Crystals of three elements: mean nearest-neighbour distance and density of states near the Fermi level

For this exercise, 14 crystals of three elements were calculated with r2SCAN in VASP 6.6.1, and the table gives their mean nearest-neighbour distance and density of states near the Fermi level. Unlike the other columns, the mean atomic mass comes straight from the formula and not from the calculations.

<table>
<tr><th>crystal</th><th>structure</th><th>mean nearest-neighbour distance (Å)</th><th>DOS within 0.2 eV of the Fermi level (states/eV per atom)</th><th>mean atomic mass (u)</th></tr>
<tr><td>Si5GePb2</td><td>Cm</td><td>2.469</td><td>0.065</td><td>78</td></tr>
<tr><td>CoPtO2</td><td>R-3m</td><td>1.924</td><td>0.131</td><td>72</td></tr>
<tr><td>TaSiGe</td><td>F222</td><td>2.562</td><td>0.240</td><td>94</td></tr>
<tr><td>TiWO4</td><td>I-4m2</td><td>1.957</td><td>0.304</td><td>49</td></tr>
<tr><td>CoNiSi2</td><td>Pmc2_1</td><td>2.259</td><td>0.306</td><td>43</td></tr>
<tr><td>LuGa3Te4</td><td>I422</td><td>2.894</td><td>0.325</td><td>112</td></tr>
<tr><td>Pt4SiGe</td><td>P-6m2</td><td>2.522</td><td>0.395</td><td>147</td></tr>
<tr><td>YAl2Ni</td><td>Cmcm</td><td>2.537</td><td>0.403</td><td>50</td></tr>
<tr><td>HfVO4</td><td>R-3m</td><td>2.071</td><td>0.476</td><td>49</td></tr>
<tr><td>GaPt6Pb</td><td>P4/mmm</td><td>2.761</td><td>0.480</td><td>181</td></tr>
<tr><td>YAl3Te4</td><td>I422</td><td>2.828</td><td>0.567</td><td>85</td></tr>
<tr><td>RbAsTe2</td><td>P4/mbm</td><td>3.014</td><td>0.640</td><td>104</td></tr>
<tr><td>CdNi3C</td><td>Pm-3m</td><td>2.074</td><td>0.793</td><td>60</td></tr>
<tr><td>RhIrW6</td><td>Pm-3</td><td>2.568</td><td>0.950</td><td>175</td></tr>
</table>

Looking down the mean nearest-neighbour distance column, the largest value belongs to RbAsTe2 (3.014 Å) and the smallest to CoPtO2 (1.924 Å). As a rule, the mean atomic mass and the mean nearest-neighbour distance rise together here, although the rule need not hold for every pair. Check CoPtO2 and CoNiSi2 for yourself. CoPtO2 has the higher mean atomic mass (72 u, against 43 u for CoNiSi2), yet its mean nearest-neighbour distance (1.924 Å) is smaller than that of CoNiSi2 (2.259 Å).